Calculations with MACE-MPA-0 in MACE gave the longitudinal speed of sound, formation energy, elastic constant C33 and transverse speed of sound of 10 crystals that contain oxygen, which are listed here.

```
crystal             longitudinal speed of sound (km/s)  formation energy (eV/atom)  C33 (GPa)  transverse speed of sound (km/s)
La2ZnSiO6 (R-3)                                    6.2                       -3.00      310.1                              3.25
Zr2GeSnO8 (I-42m)                                  6.9                       -2.61      311.5                              3.29
SiO2 (I-42d)                                       5.6                       -2.98       86.5                              3.78
Sc3InO6 (R-3)                                      7.5                       -3.17      237.3                              4.03
Ga2CuAgO4 (P-6m2)                                  5.6                       -1.42      394.7                              2.85
SnPbB2O6 (R-3)                                     5.4                       -2.14      115.6                              2.81
LaScAl2O6 (P4/mmm)                                 8.0                       -3.23      352.0                              4.42
Sc2GaInO6 (P-3m1)                                  6.5                       -2.63      231.9                              2.93
RbLaAu4O8 (I-4)                                    3.9                       -1.08      209.7                              1.93
NaTiSnBiO6 (R3)                                    5.7                       -2.12      184.0                              3.19
```

As a rule, though with exceptions, the crystals with a higher transverse speed of sound have a lower formation energy. The tendency does not hold for Zr2GeSnO8 and La2ZnSiO6. The transverse speed of sound of Zr2GeSnO8 is higher, 3.29 km/s against 3.25 km/s, but its formation energy, -2.61 eV/atom, is higher than that of La2ZnSiO6, -3.00 eV/atom. The highest formation energy in the table belongs to RbLaAu4O8, at -1.08 eV/atom. The lowest formation energy belongs to LaScAl2O6, at -3.23 eV/atom. Crystals that contain scandium, 3 in number, average a formation energy of -3.01 eV/atom. The rest average -2.19 eV/atom. The transverse speed of sound of La2ZnSiO6 (3.25 km/s) is close to that of NaTiSnBiO6 (3.19 km/s), whereas the formation energy differs markedly, at -3.00 eV/atom and -2.12 eV/atom.

Whether every crystal listed here can be synthesized is not shown by calculations of this kind. Some are known only as hypothetical structures.